Crystals of space group I-4m2 that contain oxygen: computed formation energy, maximum zone-centre phonon frequency without LO shift and volume per atom

The table summarizes the formation energy, maximum zone-centre phonon frequency without LO shift and volume per atom computed for 19 crystals of space group I-4m2 that contain oxygen, using the MACE-MPA-0 method as implemented in MACE 0.3.16.

```
crystal     formation energy (eV/atom)  max. phonon at Γ, no LO shift (cm⁻¹)  volume per atom (Å³)
CeGd2O3                        -2.8105                                 220.7                  19.5
LaNdAg2O4                      -2.2182                                 342.0                  16.6
NaLu2CuO4                      -2.7089                                 437.8                  12.9
TiTaO4                         -3.0424                                 484.2                  12.5
TiCu2PbO4                      -1.3830                                 484.9                  13.2
Na2TiPbO4                      -1.9732                                 554.6                  13.8
InSnO4                         -1.3630                                 554.6                  15.2
TiAg2PbO4                      -1.3613                                 555.1                  14.3
ScNbO4                         -3.1589                                 585.9                  13.7
HfTiO4                         -3.4553                                 608.1                  13.0
YNbO4                          -3.1672                                 634.9                  15.3
YTaO4                          -3.3720                                 671.2                  15.2
ZrNbGe2O8                      -2.4181                                 819.9                  11.9
HfGe2SnO8                      -2.2048                                 863.8                  11.9
SiSn2PbO8                      -1.6271                                 866.8                  12.7
HfSiGeSnO8                     -2.5026                                 939.1                  11.4
TaInSi2O8                      -2.6327                                 978.1                  11.0
YNbSiGeO8                      -2.7201                                 980.8                  12.0
LaNbSi2O8                      -2.9185                                 985.7                  12.3
```

As a general tendency, crystals whose volume per atom is larger have a lower maximum zone-centre phonon frequency without LO shift. This tendency is not followed by YNbO4 and NaLu2CuO4. Although the volume per atom of YNbO4 is larger (15.3 Å³ against 12.9 Å³), its maximum zone-centre phonon frequency without LO shift of 634.9 cm⁻¹ is higher than the 437.8 cm⁻¹ of NaLu2CuO4.

The upper end of the volume per atom range is occupied by CeGd2O3 (19.5 Å³) and the lower end by TaInSi2O8 (11.0 Å³). A mean volume per atom of 11.9 Å³ is found for the 5 crystals that contain silicon, and of 14.2 Å³ for the others.